Below are calculated values of static permittivity, electronic permittivity, band gap and volume per atom for 12 crystals of space group Cm that contain oxygen. The calculations used PBEsol in the unnamed plane-wave code.

| crystal | static relative permittivity | electronic relative permittivity | band gap (eV) | volume per atom (Å³) |
|---|---|---|---|---|
| La4C4S3O | 16.9 | 6.205 | 1.8 | 20.9 |
| La2C2SO | 18.9 | 5.496 | 2.0 | 20.3 |
| La3YO6 | 25.3 | 4.813 | 3.8 | 15.3 |
| HfSnO4 | 11.2 | 4.057 | 2.6 | 14.3 |
| NbIn2SbO8 | 30.5 | 4.443 | 1.9 | 14.2 |
| LaY3O6 | 22.2 | 4.623 | 4.0 | 13.9 |
| YScO3 | 36.2 | 4.435 | 3.8 | 13.3 |
| LuY3O6 | 20.0 | 4.533 | 4.1 | 13.1 |
| Mg2Zr3TiO10 | 21.9 | 4.258 | 3.4 | 12.9 |
| Lu3YO6 | 20.6 | 4.599 | 4.0 | 12.7 |
| NbGa2SbO8 | 15.6 | 4.407 | 2.5 | 12.5 |
| In2SiGeO7 | 11.0 | 3.744 | 2.5 | 12.4 |

A higher electronic permittivity usually goes with a larger volume per atom here. This is a tendency, not a strict rule. Compare Lu3YO6 with HfSnO4. The electronic permittivity of Lu3YO6 is higher, at 4.599 versus 4.057. Its volume per atom, at 12.7 Å³ versus 14.3 Å³, is smaller all the same. The 4 crystals that contain lanthanum have a mean volume per atom of 17.6 Å³. The others have a mean of 13.2 Å³. La4C4S3O has the largest volume per atom in the table, at 20.9 Å³. In2SiGeO7 has the smallest, at 12.4 Å³.